## Distance to the site's neighbours and substitution energy of point defects in crystals that contain molybdenum

The values of distance to the site's neighbours and substitution energy in this table are calculated, not measured. They come from r2SCAN+rVV10 runs in VASP 6.6.1 for 10 point defects in crystals that contain molybdenum.

\begin{tabular}{lrrrr}
\hline
crystal & crystal structure & defect & mean distance to neighbours (Å) & substitution energy (eV) \\
\hline
MoPI & P6\_3mc & Se-doped, cell of 24 atoms & 2.541 & -1.296 \\
WMoTe4 & P-6m2 & Br-doped, cell of 24 atoms & 2.616 & 0.238 \\
Mo4Te5S3 & Cm & Se-doped, cell of 24 atoms & 2.566 & 0.395 \\
W3MoTe4Se4 & Pm & As-doped, cell of 24 atoms & 2.610 & 0.619 \\
Mo4Te7Se & P3m1 & Sb-doped, cell of 36 atoms & 2.729 & 1.187 \\
Mo2TeSeS2 & P3m1 & N-doped, cell of 36 atoms & 1.991 & 1.267 \\
MoTe2 & P6\_3/mmc & Ir-doped, cell of 24 atoms & 2.699 & 1.607 \\
WMoSi3Ge & P4mm & Sn-doped, cell of 24 atoms & 2.740 & 1.817 \\
TiMoTe2S2 & P-6m2 & In-doped, cell of 24 atoms & 2.642 & 2.862 \\
TaWMo2Se8 & P-6m2 & Bi-doped, cell of 36 atoms & 2.826 & 4.436 \\
\hline
\end{tabular}

The highest substitution energy here is 4.436 eV, for Bi-doped TaWMo2Se8. The lowest is -1.296 eV, for Se-doped MoPI. A higher substitution energy usually goes with a larger distance to the site's neighbours here. This is a tendency, not a strict rule. N-doped Mo2TeSeS2 and Br-doped WMoTe4 do not fit the tendency. The substitution energy is 1.267 eV for N-doped Mo2TeSeS2 and 0.238 eV for Br-doped WMoTe4. The distance to the site's neighbours is 1.991 Å for N-doped Mo2TeSeS2 and 2.616 Å for Br-doped WMoTe4, so the distance to the site's neighbours of N-doped Mo2TeSeS2 is smaller.

The defects are neutral. Their energies are for atoms exchanged with the pure elements.